The values in the table were not taken from experiment but calculated with r2SCAN in the unnamed plane-wave code: they gave the elastic constant C33, density, elastic constant C13 and volume per atom of 14 crystals of space group I-4m2.

```
crystal	C33 (GPa)	density (g/cm³)	C13 (GPa)	volume per atom (Å³)
Ga3As2P	125	4.93	53.3	21.88
VMoC	233	7.44	139.6	11.82
LaTaSi2O8	470	5.91	131.4	11.80
Mg2Cd3S5	72	3.74	53.2	24.26
ZrHf2TaN4	636	12.44	120.3	11.44
Ga3BiAs2	95	6.14	41.5	25.61
In2AgBiSe2	52	6.21	37.9	31.41
ZrHfSi2O8	490	5.78	155.1	10.86
HfTi2TaN4	633	10.25	129.1	10.35
CaCoNiSi2	181	4.77	84.6	14.89
In5Bi2P3	74	5.93	40.5	30.37
LuNbSi2O8	493	5.77	142.8	10.84
AlGa2As3	117	4.75	51.9	22.80
PdPtGe	194	12.55	154.4	16.50
```

Crystals with a larger volume per atom mostly had a lower elastic constant C33, though the tendency was not strict. This did not hold for ZrHf2TaN4 and LuNbSi2O8. Although the volume per atom was larger for ZrHf2TaN4 (11.44 Å³) than for LuNbSi2O8 (10.84 Å³), the elastic constant C33 of ZrHf2TaN4 (636 GPa) was higher than that of LuNbSi2O8 (493 GPa).

Nearly equal volumes per atom did not mean similar elastic constants C33: VMoC and LaTaSi2O8, at 11.82 Å³ and 11.80 Å³, had elastic constants C33 of 233 GPa and 470 GPa. At one end of the range stood ZrHf2TaN4, with an elastic constant C33 of 636 GPa, the highest elastic constant C33 in the table. At the other end stood In2AgBiSe2, with 52 GPa. Taking only the 3 crystals that contain hafnium, we obtained a mean elastic constant C33 of 586 GPa, compared with 191 GPa for all others.